### Densities of states near the Fermi level computed for crystals of space group I-4m2

The table lists densities of states near the Fermi level for 9 crystals of space group I-4m2, calculated with LDA in GPAW. The calculations used structures previously relaxed with r2SCAN. Unlike the other columns, mean atomic mass follows directly from the formula.

```
crystal	DOS within 0.2 eV of the Fermi level (states/eV per atom)	mean atomic mass (u)
Al3AsN2	0.1	30.6
GaIn2Bi2P	0.1	124.7
Li2InSbSe4	0.1	70.8
SnSbO4	0.2	50.7
SnBiO4	0.3	65.3
Ga2GeTe2Se2	0.4	89.3
In2SnTe4	0.5	122.7
In2GeTe4	0.6	116.1
InSnO4	1.1	49.6
```

Knowing the mean atomic mass of an entry says little about its density of states near the Fermi level in this table.